Table of band gap and mean nearest-neighbour distance for single layers

For 7 single layers I ran LAK calculations in VASP. The table shows the resulting band gap and mean nearest-neighbour distance.

```json
[
  {"crystal": "BN", "band gap (eV)": 5.06, "mean nearest-neighbour distance (Å)": 1.4483},
  {"crystal": "GaP", "band gap (eV)": 2.01, "mean nearest-neighbour distance (Å)": 2.2646},
  {"crystal": "PtSeS", "band gap (eV)": 1.76, "mean nearest-neighbour distance (Å)": 2.4440},
  {"crystal": "WSe2", "band gap (eV)": 1.63, "mean nearest-neighbour distance (Å)": 2.5542},
  {"crystal": "GeBiSbSe4", "band gap (eV)": 1.13, "mean nearest-neighbour distance (Å)": 2.8689},
  {"crystal": "GeBiSbTe3Se", "band gap (eV)": 1.03, "mean nearest-neighbour distance (Å)": 3.0250},
  {"crystal": "PbBi2Te4", "band gap (eV)": 1.36, "mean nearest-neighbour distance (Å)": 3.2062}
]
```

- As a rough trend, the entries with a larger mean nearest-neighbour distance have a smaller band gap.
- One case that doesn't fit is PbBi2Te4 compared with GeBiSbSe4. The mean nearest-neighbour distance of PbBi2Te4 is 3.2062 Å and that of GeBiSbSe4 is 2.8689 Å, but the band gap of PbBi2Te4 (1.36 eV) is larger than the 1.13 eV of GeBiSbSe4.
- The mean nearest-neighbour distance ranges from 1.4483 Å for BN up to 3.2062 Å for PbBi2Te4.